The following table gives the minimum direct gaps of 10 crystals that contain lead, as calculated with LDA (VWN) in FLEUR MaX-R8.1. The calculations used structures that had previously been relaxed with PBE+D3(BJ). The mean atomic mass required no calculation of the crystal and was obtained from the formula alone.

```json
[
  {"crystal": "CdPbI4", "structure": "P2/m", "minimum direct gap (eV)": 2.38, "mean atomic mass (u)": 138},
  {"crystal": "MgPbO2", "structure": "P4mm", "minimum direct gap (eV)": 2.34, "mean atomic mass (u)": 66},
  {"crystal": "PbO", "structure": "P4/nmm", "minimum direct gap (eV)": 2.12, "mean atomic mass (u)": 112},
  {"crystal": "PbI2", "structure": "P6_3mc", "minimum direct gap (eV)": 2.02, "mean atomic mass (u)": 154},
  {"crystal": "PbI2", "structure": "P3m1", "minimum direct gap (eV)": 2.01, "mean atomic mass (u)": 154},
  {"crystal": "Sn3PbO4", "structure": "Amm2", "minimum direct gap (eV)": 1.56, "mean atomic mass (u)": 78},
  {"crystal": "HgPbI4", "structure": "P3m1", "minimum direct gap (eV)": 1.42, "mean atomic mass (u)": 153},
  {"crystal": "SrPbAsBr", "structure": "Pmm2", "minimum direct gap (eV)": 0.98, "mean atomic mass (u)": 112},
  {"crystal": "ZrPbN2", "structure": "P3m1", "minimum direct gap (eV)": 0.90, "mean atomic mass (u)": 82},
  {"crystal": "HgPbTeSe", "structure": "P6_3mc", "minimum direct gap (eV)": 0.60, "mean atomic mass (u)": 154}
]
```

For these crystals, the minimum direct gap was not a useful guide to the mean atomic mass, as the two showed no clear relation. For CdPbI4 and MgPbO2, the minimum direct gap nearly coincided (2.38 eV against 2.34 eV), but the mean atomic mass did not (138 u against 66 u). Among these crystals, HgPbTeSe had the smallest minimum direct gap (0.60 eV) and CdPbI4 the largest (2.38 eV).